**Computed effective electron mass and minimum direct gap across crystals that contain bismuth**

In the following table, 10 crystals that contain bismuth are compared by their effective electron mass and minimum direct gap, each value calculated with GLLB-SC in GPAW 26.7.0. Prior to the calculations reported here, each structure was relaxed with PBEsol.

```
crystal             electron mass (mₑ)  minimum direct gap (eV)
AlB2BiO6 (C2)                      0.9                    7.365
Cs2LiBiBr6 (Fm-3m)                 0.6                    5.176
Li2NbBiO6 (R3)                     0.7                    3.356
TaPb2BiO6 (Amm2)                   0.7                    3.308
KBiS2 (R-3m)                       0.3                    3.155
Bi2SO2 (I4/mmm)                    0.2                    2.613
TlBiBr4 (Cmmm)                     0.5                    2.502
Cs3Bi (Fm-3m)                      0.2                    2.405
Ge2Bi2Te5 (Cm)                     0.2                    0.707
BiSbTe3 (C2)                       0.5                    0.645
```

A mean effective electron mass of 0.6 mₑ is found for the 4 crystals that contain oxygen, compared with 0.4 mₑ for the others. In most cases, a crystal with a larger minimum direct gap also has a larger effective electron mass. Compared with BiSbTe3, Bi2SO2 has the larger minimum direct gap (2.613 eV against 0.645 eV). Even so, its effective electron mass is smaller: 0.2 mₑ against 0.5 mₑ.